**Table of maximum atomic spin moment and degree of spin polarisation near the Fermi level for crystals of three elements**

Calculated maximum atomic spin moment and degree of spin polarisation near the Fermi level are given for 6 crystals of three elements. The calculations used r2SCAN+rVV10 and were run in the unnamed plane-wave code.

```
crystal  structure  max. spin moment of an atom (μB)  degree of spin polarisation (%)
VAsSe4       P-6m2                              1.08                               10
VSbSe4       P-6m2                              1.20                               26
VBiSe4       P-6m2                              1.25                               26
SrTi3O6     P4/mmm                              1.61                               79
LaVSe4       P-6m2                              2.19                               87
MnAuSb      P4/nmm                              4.24                                9
```

Sorting the crystals by degree of spin polarisation near the Fermi level gives no systematic ordering of the maximum atomic spin moment. The highest degree of spin polarisation near the Fermi level in the table belongs to LaVSe4 (87 %), the lowest to MnAuSb (9 %).